For 18 crystals of four elements we calculated the formation energies with PBE, running VASP 6.6.1, and the results are summarised below. Note on the columns: the mean atomic mass is taken from the formula, not calculated.

| crystal | structure | mean atomic mass (u) | formation energy (eV/atom) |
|---|---|---|---|
| HfWSn2O8 | Pmmm | 60.65 | -2.11 |
| Rb2SnPbCl6 | P4/mmm | 70.95 | -1.46 |
| CaY2SnS6 | P-6m2 | 52.90 | -1.36 |
| SrRu2PbO6 | P4/mmm | 59.30 | -1.36 |
| Ti3GeS4O | P-6m2 | 40.05 | -0.93 |
| TaNb2MoP4 | P-6m2 | 73.33 | -0.91 |
| Pd4Pt2Si2Ge | Amm2 | 104.96 | -0.60 |
| AlGa4PN4 | Imm2 | 39.29 | -0.44 |
| NaScBi2Sb2 | Pm | 121.57 | -0.31 |
| CrFePt2P2 | P-62m | 93.32 | -0.28 |
| Ti8V2CuSn6 | P-31m | 74.15 | -0.26 |
| Ta4Nb4PC7 | Imm2 | 75.65 | -0.24 |
| V2MnSnC | P4/mmm | 57.51 | -0.16 |
| V4Au2Si5Sn2 | C2/m | 75.04 | 0.01 |
| AlInBAs3 | P3m1 | 62.90 | 0.03 |
| InCu9SnSb | P4mm | 77.27 | 0.06 |
| KCuMoN2 | P-4m2 | 45.32 | 0.06 |
| TaSi2Ge2C | P3m1 | 65.73 | 0.31 |

At the top end, TaSi2Ge2C reaches a formation energy of 0.31 eV/atom, and at the bottom end HfWSn2O8 has -2.11 eV/atom. Across these crystals, the formation energy shows no clear trend with the mean atomic mass.